Calculated density, formation energy, volume per atom and band gap of crystals of space group I4_1/amd

This exercise uses calculated data for 9 crystals of space group I4_1/amd. The table gives density, formation energy, volume per atom and band gap, obtained with r2SCAN in GPAW 26.7.0.

| crystal | density (g/cm³) | formation energy (eV/atom) | volume per atom (Å³) | band gap (eV) |
|---|---|---|---|---|
| LuNbO4 | 6.586 | −3.330 | 13.947 | 4.579 |
| LuVO4 | 6.279 | −3.226 | 12.777 | 3.323 |
| TiO2 | 3.855 | −3.304 | 11.467 | 2.536 |
| LuVS4 | 4.237 | −1.393 | 23.134 | 0.797 |
| ZrS2 | 3.582 | −1.738 | 24.003 | 0.638 |
| LuVSe4 | 5.602 | −1.118 | 26.765 | 0.488 |
| BiO2 | 7.645 | −0.972 | 17.446 | 0.000 |
| SrGa2 | 4.976 | −0.541 | 25.257 | 0.000 |
| TiSe2 | 4.960 | −1.102 | 22.966 | 0.000 |

For SrGa2 the formation energy is −0.541 eV/atom, the highest value in the table. For LuNbO4 it is −3.330 eV/atom, the lowest value. There is a general trend between the band gap and the formation energy. It is not strict, but a larger band gap mostly means a lower formation energy. An exception to the trend: LuVO4 has a larger band gap than TiO2 (3.323 eV against 2.536 eV), but a higher formation energy (−3.226 eV/atom against −3.304 eV/atom). Consider only the 4 crystals that contain oxygen. Their mean formation energy comes to −2.708 eV/atom. The remaining crystals give a mean of −1.178 eV/atom.